## Calculated change in volume per atom and distance to the site's neighbours, aluminium-doped crystals that contain tin

17 aluminium-doped crystals that contain tin, each with its change in volume per atom and distance to the site's neighbours. The numbers come from my GFN1-xTB calculations in tblite.

```
crystal,crystal structure,defect,change in volume (%),mean distance to neighbours (Å)
Si6SnC,R3m,"Al-doped, cell of 32 atoms",4.068,2.570
Si5SnC6,Pm,"Al-doped, cell of 24 atoms",1.292,2.077
Si4SnC5,Cm,"Al-doped, cell of 30 atoms",0.853,2.051
Si5Ge6Sn,Pmm2,"Al-doped, cell of 24 atoms",0.845,2.502
Si5Ge7Sn2,Imm2,"Al-doped, cell of 28 atoms",0.701,2.532
Si4Ge5Sn,R3m,"Al-doped, cell of 30 atoms",0.671,2.522
Si4Sn,R3m,"Al-doped, cell of 40 atoms",0.561,2.485
Si3Ge5Sn2,Imm2,"Al-doped, cell of 30 atoms",0.393,2.455
Si7Sn,Pmm2,"Al-doped, cell of 32 atoms",-0.181,2.497
Si3Ge4Sn,P-43m,"Al-doped, cell of 32 atoms",-0.436,2.494
Si7Ge6Sn,R3m,"Al-doped, cell of 42 atoms",-0.709,2.523
Si3Ge3Sn2,Cm,"Al-doped, cell of 32 atoms",-1.136,2.469
SiGe4Sn3,P-43m,"Al-doped, cell of 32 atoms",-1.177,2.465
Si5Sn3,R3m,"Al-doped, cell of 32 atoms",-1.222,2.486
SiGe3Sn2,P3m1,"Al-doped, cell of 24 atoms",-1.542,2.450
Si5Sn,P-3m1,"Al-doped, cell of 36 atoms",-1.587,2.518
SiGe2Sn3,P3m1,"Al-doped, cell of 24 atoms",-2.871,2.476
```

The change in volume per atom is largest for Al-doped Si6SnC, with 4.068 %, and smallest for Al-doped SiGe2Sn3, with -2.871 %. Sorting by distance to the site's neighbours gives no clear order in the change in volume per atom. Mean change in volume per atom: 2.071 % for the 3 crystals that contain carbon, -0.549 % for the rest. Compare Al-doped Si4Sn and Al-doped SiGe2Sn3: distance to the site's neighbours 2.485 Å and 2.476 Å, nearly equal. Change in volume per atom 0.561 % and -2.871 %, clearly apart.